Calculated density and formation energy for crystals that contain beryllium

This entry gives density and formation energy for 16 crystals that contain beryllium. The values come from PET-OMAD-S+D3(BJ) calculations in UPET. The mean atomic mass is given for reference. It follows directly from the formula.

| crystal | structure | mean atomic mass (u) | density (g/cm³) | formation energy (eV/atom) |
|---|---|---|---|---|
| BeCl2 | Ibam | 26.64 | 2.1 | -1.5005 |
| BeS | NiAs type | 20.54 | 2.9 | -0.7800 |
| Be2BrCl3 | Cm | 34.05 | 2.6 | -1.4278 |
| Be3CdSe3S | R3m | 51.05 | 4.7 | -0.7034 |
| BeS | zinc blende | 20.54 | 2.5 | -1.1860 |
| BeS | P4_2/mnm | 20.54 | 2.4 | -1.1192 |
| ZnBeSe2 | Pmc2_1 | 58.08 | 5.1 | -0.6706 |
| Be2TeS | P-4m2 | 44.42 | 4.2 | -0.6434 |
| BeCl2 | CdI2 type | 26.64 | 2.7 | -1.3210 |
| BeS | rock salt | 20.54 | 2.9 | -0.7270 |
| ZnBeS2 | Pmc2_1 | 34.63 | 3.6 | -1.0100 |
| BeCl2 | fluorite | 26.64 | 2.6 | -0.5179 |
| BeS | wurtzite | 20.54 | 2.5 | -1.1781 |
| ZnBeHgS3 | P3m1 | 61.86 | 5.5 | -0.6741 |
| YBe2N2Cl | P-6m2 | 28.40 | 4.2 | -1.1851 |
| Zn2BeSeS2 | I-4m2 | 47.14 | 4.4 | -0.8413 |

The density of ZnBeHgS3 is 5.5 g/cm³, the highest here. The density of BeCl2 (Ibam) is 2.1 g/cm³, the lowest here. Density and mean atomic mass tend to rise together. Where the density is higher, the mean atomic mass is mostly higher. An example that breaks the trend is BeS (NiAs type), whose density of 2.9 g/cm³ is higher than the 2.1 g/cm³ of BeCl2 (Ibam), but whose mean atomic mass of 20.54 u is lower than the 26.64 u of BeCl2 (Ibam). BeCl2 (Ibam): heavier atoms than BeS (NiAs type), yet less dense. Cause: volume per atom 20.73 Å³ against 11.68 Å³. The 4 crystals that contain zinc have a mean density of 4.7 g/cm³. The others have a mean density of 3.0 g/cm³.